### Calculated shear modulus, Poisson's ratio and transverse speed of sound of crystals with the rock-salt structure

The table below lists the shear modulus, Poisson's ratio and transverse speed of sound of 8 crystals with the rock-salt structure, all calculated with PBEsol in the unnamed code.

| crystal | shear modulus (GPa) | Poisson's ratio | transverse speed of sound (km/s) |
|---|---|---|---|
| MnS | 46.22 | 0.1909 | 3.12 |
| PbSe | 30.30 | 0.2628 | 1.90 |
| CeS | 55.12 | 0.2647 | 2.91 |
| PbS | 33.07 | 0.2675 | 2.07 |
| LaS | 43.45 | 0.2923 | 2.74 |
| YS | 47.42 | 0.3021 | 3.10 |
| TaP | 81.20 | 0.3207 | 2.70 |
| TaN | 130.11 | 0.3381 | 2.90 |

There is a rough trend that the Poisson's ratio is higher where the shear modulus is higher. MnS and PbS go the other way. Although the shear modulus of MnS (46.22 GPa) is higher than that of PbS (33.07 GPa), the Poisson's ratio of MnS (0.1909) is lower than that of PbS (0.2675).

We see this again for CeS compared with LaS: the shear modulus is 55.12 GPa for CeS and 43.45 GPa for LaS, so CeS has the higher shear modulus, but the Poisson's ratio of CeS is lower at 0.2647 versus 0.2923. Crystals that contain sulfur (5 of them) have a mean shear modulus of 45.06 GPa, compared with 80.54 GPa for the others.